**Point defects in crystals that contain aluminium, calculated maximum atomic spin moment and maximum gap near the Fermi level**

The table lists the maximum atomic spin moment and maximum gap near the Fermi level of 9 point defects in crystals that contain aluminium, calculated with HSE06 in the unnamed plane-wave code. The calculations used structures previously relaxed with r2SCAN.

```
crystal     crystal structure                                      defect  max. spin moment of an atom (μB)  max. gap near the Fermi level (eV)
Na3LiAl4O8                 C2  Na vacancy (site 2 of 2), cell of 31 atoms                               0.2                                 5.2
AlGa2InO6                  R3                  Hg-doped, cell of 40 atoms                               0.2                                 2.7
Al2Ga2SnO8               C2/m                Al vacancy, cell of 38 atoms                               0.7                                 2.4
Zn2AlCuS4               I-42m                  Ti-doped, cell of 40 atoms                               0.8                                 2.4
LaAlO3                   R-3c                                      25% Pb                               0.2                                 2.1
MgAlInSe4                 I-4                  Ge-doped, cell of 56 atoms                               0.2                                 1.7
Al2AsP                   P3m1  Al vacancy (site 5 of 6), cell of 47 atoms                               0.2                                 1.2
Al4Ga3P7                  R3m                  Pb-doped, cell of 42 atoms                               0.1                                 1.1
Al2Ru                    Fddd                                    12.5% Mn                               3.0                                 0.2
```

The maximum gap near the Fermi level ranges from 0.2 eV for Al2Ru with 12.5% Mn to 5.2 eV for the Na vacancy in Na3LiAl4O8. The maximum atomic spin moment varies without clear dependence on the maximum gap near the Fermi level in this table. Crystals that contain oxygen, 4 in number, average a maximum gap near the Fermi level of 3.1 eV. The rest average 1.3 eV.